This table lists the lattice parameter a and formation energy of 9 crystals of space group Pn-3m. The values were calculated with PBE in the unnamed plane-wave code. The calculations did not produce the mean atomic mass. It was worked out from the formula.

```
crystal   a (Å)  formation energy (eV/atom)  mean atomic mass (u)
Cu2O      4.299                       -0.39                 47.70
Ag2O      4.812                       -0.09                 77.25
Zn3P2     5.710                       -0.02                 51.62
Al2NiCu5  5.819                       -0.22                 53.80
Mg3P2     6.025                       -0.50                 26.97
AlGa3Au2  6.171                       -0.27                105.02
Mg3As2    6.216                       -0.47                 44.55
Cd3P2     6.253                        0.11                 79.84
Cd3As2    6.462                        0.06                 97.41
```

- The highest formation energy in the table belongs to Cd3P2 (0.11 eV/atom). The lowest formation energy belongs to Mg3P2 (-0.50 eV/atom).
- Crystals with a higher mean atomic mass tend to have a higher formation energy as well. This is a general trend and not a strict rule.
- One exception can be seen when AlGa3Au2 is compared with Zn3P2. AlGa3Au2 has the higher mean atomic mass, 105.02 u against 51.62 u. But its formation energy is lower, -0.27 eV/atom against -0.02 eV/atom.